Gallium vacancies in crystals that contain phosphorus: outward shift of the neighbours, maximum shift of a host atom and defect formation energy

The outward shift of the neighbours, maximum shift of a host atom and defect formation energy given here for 10 gallium vacancies in crystals that contain phosphorus come from PET-OMat-S calculations in UPET.

```
crystal	crystal structure	defect	mean outward shift of neighbours (Å)	max. shift of a host atom (Å)	defect formation energy (eV)
GaAlP2	Cm	Ga vacancy (site 2 of 2), cell of 31 atoms	-0.09	0.111	4.61
AlGa3In2P6	P3m1	Ga vacancy (site 3 of 3), cell of 35 atoms	-0.03	0.140	4.19
AlGa5Sb3P3	P3m1	Ga vacancy (site 4 of 5), cell of 35 atoms	0.07	0.142	3.23
Al2GaInP4	P3m1	Ga vacancy, cell of 31 atoms	-0.03	0.158	4.16
Ga4InP5	R3m	Ga vacancy (site 2 of 4), cell of 29 atoms	-0.08	0.190	4.19
GaIn3P4	P-43m	Ga vacancy, cell of 31 atoms	-0.22	0.216	4.31
AlGa3InP5	R3m	Ga vacancy (site 1 of 3), cell of 39 atoms	-0.09	0.227	4.03
Ga2SbP	P3m1	Ga vacancy (next to 1 P and 3 Sb), cell of 35 atoms	-0.37	0.456	1.51
GaP	R-3m	Ga vacancy, cell of 27 atoms	-0.03	0.478	2.59
GaInAsP	R3m	Ga vacancy, cell of 27 atoms	-0.61	2.239	2.04
```

As a rule, the defect formation energy is lower where the maximum shift of a host atom is larger. The Ga vacancy in GaIn3P4 and the Ga vacancy in AlGa5Sb3P3 run against the tendency. The Ga vacancy in GaIn3P4 has the larger maximum shift of a host atom, 0.216 Å against 0.142 Å, yet the higher defect formation energy, 4.31 eV against 3.23 eV.

Mean defect formation energy: 4.04 eV for the 5 crystals that contain aluminium, 2.93 eV for the rest. The highest defect formation energy belongs to the Ga vacancy in GaAlP2 (4.61 eV), the lowest defect formation energy to the Ga vacancy in Ga2SbP (1.51 eV). The defects are neutral, and their energies refer to atoms exchanged with the pure elements.